Crystals of the Cu3Au type: calculated Debye temperature and lattice parameter a

Below, 8 crystals of the Cu3Au type are listed together with their Debye temperature and lattice parameter a, which were obtained from r2SCAN calculations in VASP 6.6.1.

<table>
<tr><th>crystal</th><th>elastic Debye temperature (K)</th><th>a (Å)</th></tr>
<tr><td>Th3Sc</td><td>186.59</td><td>4.9745</td></tr>
<tr><td>Mg3Sn</td><td>335.23</td><td>4.4470</td></tr>
<tr><td>Ti3Hg</td><td>331.36</td><td>4.1235</td></tr>
<tr><td>MnPt3</td><td>315.01</td><td>3.9112</td></tr>
<tr><td>Pt3Ru</td><td>327.30</td><td>3.9039</td></tr>
<tr><td>Pd3Ru</td><td>371.55</td><td>3.8765</td></tr>
<tr><td>CoIr3</td><td>451.32</td><td>3.7669</td></tr>
<tr><td>Ni3Ru</td><td>470.21</td><td>3.5598</td></tr>
</table>

- Crystals with a larger lattice parameter a tend to have a lower Debye temperature.
- An exception is found in Mg3Sn and MnPt3: the lattice parameter a of Mg3Sn is larger (4.4470 Å against 3.9112 Å), yet its Debye temperature is higher (335.23 K against 315.01 K).
- The lowest Debye temperature was calculated for Th3Sc and the highest for Ni3Ru, with values of 186.59 K and 470.21 K respectively.